### How crystals that contain arsenic differ in effective hole mass, elastic constant C33, Poisson's ratio and longitudinal speed of sound

Here are 8 crystals that contain arsenic, with their effective hole mass, elastic constant C33, Poisson's ratio and longitudinal speed of sound as calculated with PBE using VASP 6.6.1.

```
crystal,structure,hole mass (mₑ),C33 (GPa),Poisson's ratio,longitudinal speed of sound (km/s)
Ga2AsP,R3m,0.1,144.83,0.23,5.3
Al2InAsP2,P3m1,0.2,139.24,0.27,5.7
GaAlAs2,R3m,0.1,132.35,0.24,5.2
Al4SbAs3,R3m,0.2,125.29,0.25,5.4
Li3LaAsP,P3m1,0.5,118.00,0.20,5.3
TaPbAsO6,P312,0.6,108.34,0.32,4.7
HfTl2As2S6,P-3,0.6,27.27,0.28,2.9
Mg2AsI,R3m,0.3,12.57,0.29,2.9
```

By and large, the larger the effective hole mass, the lower the elastic constant C33. Not every pair fits. With an effective hole mass of 0.6 mₑ, TaPbAsO6 is ahead of Mg2AsI at 0.3 mₑ, but its elastic constant C33 of 108.34 GPa is higher than the 12.57 GPa of Mg2AsI.